### Mean nearest-neighbour distance, density and formation energy across crystals that contain silver

Below are mean nearest-neighbour distance, density and formation energy of 17 crystals that contain silver. The values come from PBEsol calculations run in VASP. Mean atomic mass is not a calculated result. It follows from the formula.

| crystal | mean nearest-neighbour distance (Å) | density (g/cm³) | mean atomic mass (u) | formation energy (eV/atom) |
|---|---|---|---|---|
| Ag2PdH4 (I4/mmm) | 1.8464 | 7.64 | 46.6 | 0.125 |
| ZnAg2Sn (Heusler) | 2.8726 | 9.10 | 100.0 | 0.087 |
| AgPtRhBi (F-43m) | 2.8238 | 14.73 | 153.7 | 0.062 |
| Ag2S (antifluorite) | 2.6359 | 7.30 | 82.6 | 0.021 |
| Ag5Hg4 (I4/mmm) | 2.8933 | 13.27 | 149.1 | 0.008 |
| Cu2AgAu (P4/mmm) | 2.6726 | 12.70 | 108.0 | -0.003 |
| Ag2S (P2_12_12_1) | 2.5362 | 7.90 | 82.6 | -0.034 |
| Ag3NO4 (P-43n) | 1.7454 | 6.85 | 50.2 | -0.047 |
| MgAgBi (half-Heusler) | 2.8725 | 7.76 | 113.7 | -0.153 |
| BaGaAg2 (R-3m) | 2.8473 | 6.82 | 105.7 | -0.241 |
| InAgAsCl (R3m) | 2.5399 | 5.06 | 83.3 | -0.288 |
| CuAgCl2 (R-3m) | 2.5555 | 5.67 | 60.6 | -0.340 |
| In4Cu3AgS8 (C2) | 2.3295 | 4.89 | 63.4 | -0.454 |
| Ag4TeO5 (P-1) | 2.0584 | 7.67 | 63.9 | -0.475 |
| AgBiTeCl2 (Cmcm) | 2.7790 | 6.16 | 103.1 | -0.516 |
| LiAgO2 (R-3m) | 2.1726 | 5.93 | 36.7 | -0.668 |
| NaAgH2O2 (Pm) | 1.4434 | 4.36 | 27.5 | -0.882 |

The highest formation energy in the table belongs to Ag2PdH4 (0.125 eV/atom), the lowest to NaAgH2O2 (-0.882 eV/atom). As a rule, the density is higher in crystals whose formation energy is higher. Ag2PdH4 and Cu2AgAu break the pattern. Formation energy: 0.125 eV/atom for Ag2PdH4, -0.003 eV/atom for Cu2AgAu. Density: 7.64 g/cm³ for Ag2PdH4, 12.70 g/cm³ for Cu2AgAu, so the density of Ag2PdH4 is lower. The 4 crystals that contain oxygen have a mean formation energy of -0.518 eV/atom. The others average -0.133 eV/atom.